Table of band gap and mean nearest-neighbour distance for films that contain arsenic

Calculated values of band gap and mean nearest-neighbour distance are given for 12 films that contain arsenic. All calculations were carried out in GPAW at the r2SCAN level.

```
crystal          crystal structure    film  band gap (eV)  mean nearest-neighbour distance (Å)
GaAlAs2(11-20)                 R3m   4.0 Å           2.11                                 2.39
AlIn2As3(100)                I-4m2   8.4 Å           1.36                                 2.54
AlGa2As3(010)                 Imm2  12.1 Å           1.28                                 2.44
GaAs(110)              zinc blende  12.1 Å           1.22                                 2.44
Al3As2P(100)                 I-4m2   6.0 Å           0.65                                 2.39
Ga2InSbAs2(100)               Imm2   6.3 Å           0.47                                 2.52
Ga2InAs3(010)                 Imm2   6.2 Å           0.40                                 2.48
AlInAs2(10-10)               P-3m1  13.3 Å           0.00                                 2.61
BaCu2As2(101)               I4/mmm   7.9 Å           0.00                                 2.57
BaRh2As2(101)               I4/mmm   7.7 Å           0.00                                 2.58
TaAsP(110)                    C2/m  12.3 Å           0.00                                 2.54
TaAs(100)                   I4_1md   5.2 Å           0.00                                 2.57
```

For most crystals in the table, a larger mean nearest-neighbour distance is accompanied by a smaller band gap. One deviation is found for AlIn2As3(100) and Al3As2P(100). The mean nearest-neighbour distance is 2.54 Å for AlIn2As3(100) and 2.39 Å for Al3As2P(100), while the band gap is 1.36 eV and 0.65 eV, so the band gap of AlIn2As3(100) is larger despite its larger mean nearest-neighbour distance.